Manganese-doped crystals: distance to the site's neighbours and change in volume per atom

This table gives distance to the site's neighbours and change in volume per atom for 10 manganese-doped crystals, all values calculated with PET-OMat-S in UPET 0.3.1.

```
crystal     crystal structure                      defect  mean distance to neighbours (Å)  change in volume (%)
ZnGa2O4                spinel  Mn-doped, cell of 28 atoms                             2.06                 1.152
MgZnO2                     Cm  Mn-doped, cell of 36 atoms                             2.08                 0.834
FeNi                   P4/mmm  Mn-doped, cell of 32 atoms                             2.53                 0.366
Cr3Fe3Ir2               P-6m2  Mn-doped, cell of 24 atoms                             2.56                 0.288
AlCu                     R-3m  Mn-doped, cell of 32 atoms                             2.69                 0.077
CrP                      Pnma  Mn-doped, cell of 32 atoms                             2.34                -0.220
Ge3Sn                    P3m1  Mn-doped, cell of 36 atoms                             2.57                -0.506
Tc                        fcc  Mn-doped, cell of 27 atoms                             2.71                -0.775
ScF3                ReO3 type  Mn-doped, cell of 32 atoms                             2.00                -1.042
Si3Ge10Sn3               Imm2  Mn-doped, cell of 32 atoms                             2.48                -1.427
```

Across the table, change in volume per atom does not follow distance to the site's neighbours in any evident way.